We ran PBEsol calculations in GPAW on 9 crystals that contain scandium, and what you see in the table are the resulting minimum optical phonon frequency, volume per atom and maximum zone-centre phonon frequency without LO shift. Keep in mind that the mean atomic mass comes from the formula, not from the calculations.

| crystal | min. optical phonon at Γ (cm⁻¹) | volume per atom (Å³) | mean atomic mass (u) | max. phonon at Γ, no LO shift (cm⁻¹) |
|---|---|---|---|---|
| ScAlO3 (C2/m) | 110.66 | 11.24 | 24.0 | 772.3 |
| Ba2ScTaO6 (Pmm2) | -39.25 | 13.88 | 59.7 | 745.9 |
| ScNbPb2O6 (Amm2) | 45.96 | 13.69 | 64.8 | 725.4 |
| LaScO3 (P-3m1) | 78.18 | 13.45 | 46.4 | 625.5 |
| ScInN2 (P4/mmm) | 150.99 | 11.88 | 46.9 | 511.3 |
| Sc3CdC (Pm-3m) | 123.93 | 18.33 | 51.9 | 412.0 |
| ScAlAsP (Pmn2_1) | 33.57 | 22.20 | 44.5 | 407.3 |
| Sc3Si2Cl (P-3m1) | 108.82 | 19.72 | 37.7 | 365.6 |
| Sc2Te3 (C2/c) | 67.48 | 25.02 | 94.5 | 228.7 |

- If you sort by volume per atom, the maximum zone-centre phonon frequency without LO shift mostly goes down, so a larger volume per atom tends to come with a lower maximum zone-centre phonon frequency without LO shift.
- If you compare Ba2ScTaO6 with ScInN2, it goes against the trend. Ba2ScTaO6 has the larger volume per atom (13.88 Å³ against 11.88 Å³), and still its maximum zone-centre phonon frequency without LO shift (745.9 cm⁻¹) is higher than that of ScInN2 (511.3 cm⁻¹).
- The 4 crystals that contain oxygen have a mean volume per atom of 13.06 Å³, and the rest have one of 19.43 Å³.

One thing to keep in mind when reading the table: the negative phonon frequencies are really imaginary frequencies, and they mean the structure is not stable as it stands.